## Crystals of space group Pm-3m: band gaps

The values of band gaps in this table are calculated, not measured. They come from PBEsol runs in CP2K for 6 crystals of space group Pm-3m. All calculations start from structures that had been relaxed with r2SCAN. The mean atomic mass is given for reference. It follows from the formula alone.

| crystal | band gap (eV) | mean atomic mass (u) |
|---|---|---|
| SrB6 | 0.00 | 21.78 |
| Li3BrO | 4.26 | 23.34 |
| LaB6 | 0.00 | 29.11 |
| K3BrO | 0.83 | 42.64 |
| Rb3BrO | 0.26 | 70.46 |
| LuRu3C | 0.00 | 98.04 |

The 3 crystals that contain oxygen have a mean band gap of 1.78 eV. The others have a mean of 0.00 eV. The mean atomic mass and the band gap show no clear relation in this table.